## Results for crystals that contain nickel: minimum optical phonon frequency, density and elastic constant C44

The table below lists the minimum optical phonon frequency, density and elastic constant C44 of 14 crystals that contain nickel, which I calculated with SevenNet-l3i5 in SevenNet 0.13.0. The column with the mean atomic mass needs no calculation, since the formula already fixes it.

```
crystal      structure  mean atomic mass (u)  min. optical phonon at Γ (cm⁻¹)  density (g/cm³)  C44 (GPa)
NiMo6S8            R-3                    59                             -111              5.5       17.3
MgNi4Si          P-6m2                    48                              -56              6.8       19.7
Ni5CuSn6         P-3m1                    89                               49              8.4       50.4
Ni3PtSi2Ge2       P4mm                    72                               54              8.9       39.1
NiAs3             Im-3                    71                               73              6.4       26.5
Ni2Pd            P-3m1                    75                               84              9.8       54.0
Ni2AuSn          P-6m2                   108                               90             10.6       48.5
FeCoNi2           R-3m                    58                               92              8.8       79.7
Al2Ni9Ge         P-3m1                    55                               96              8.0       66.4
Ni2WSn         Heusler                   105                              105             12.3       67.8
CdNi2Ru        Heusler                    83                              105              9.9       53.0
Al3NiAg           P3m1                    50                              112              5.2       33.8
Ni2RuSn        Heusler                    84                              119             10.1       63.5
MnNi2Si        Heusler                    50                              137              7.3       82.2
```

At one end of the range in minimum optical phonon frequency stands MnNi2Si with 137 cm⁻¹, at the other NiMo6S8 with -111 cm⁻¹. Where the elastic constant C44 is higher, the minimum optical phonon frequency is mostly higher as well. I would point to Ni2Pd and Al3NiAg as a case that goes against this. Although Ni2Pd has the higher elastic constant C44 (54.0 GPa, compared with 33.8 GPa), its minimum optical phonon frequency (84 cm⁻¹) is lower than that of Al3NiAg (112 cm⁻¹). Here is another case that does not fit. Compared with Ni2RuSn, FeCoNi2 has the higher elastic constant C44, 79.7 GPa against 63.5 GPa, and still its minimum optical phonon frequency is lower: 92 cm⁻¹ as opposed to 119 cm⁻¹. Keep in mind how I read this table: any negative phonon frequency is an imaginary one, so the structure it belongs to is not stable in this form.